**Crystals that contain germanium: minimum direct gap, effective hole mass and effective electron mass**

The following table covers 12 crystals that contain germanium and gives their minimum direct gap, effective hole mass and effective electron mass as calculated with HSE06 in VASP. Before these runs, r2SCAN relaxes each crystal structure.

| crystal | structure | minimum direct gap (eV) | hole mass (mₑ) | electron mass (mₑ) |
|---|---|---|---|---|
| TiSi2GeO8 | Pm | 3.0 | 1.491 | 1.074 |
| ZrSi2GeO8 | Pm | 3.2 | 1.625 | 0.735 |
| HfSi2GeO8 | Pm | 3.7 | 1.563 | 0.634 |
| ZrHf2GeO8 | C2/m | 4.1 | 1.937 | 0.615 |
| HfNiGe | half-Heusler | 1.7 | 0.431 | 0.471 |
| Si2GeSnO8 | Pm | 4.3 | 1.366 | 0.356 |
| Si2GeSn3N8 | Cm | 2.4 | 0.697 | 0.265 |
| NbRhGe | half-Heusler | 1.7 | 0.453 | 0.236 |
| CdCu2GeTe4 | I-4 | 0.6 | 0.151 | 0.230 |
| MgCu2GeTe4 | I-4 | 0.8 | 0.207 | 0.227 |
| ZnCuAgGeS4 | I-4 | 1.6 | 0.433 | 0.200 |
| Ge8Te4SeS3 | R-3m | 0.5 | 0.045 | 0.094 |

A larger effective electron mass usually goes with a larger effective hole mass in this set. The trend fails for TiSi2GeO8 against ZrHf2GeO8: TiSi2GeO8 leads in effective electron mass (1.074 mₑ against 0.615 mₑ), but its effective hole mass is smaller (1.491 mₑ against 1.937 mₑ).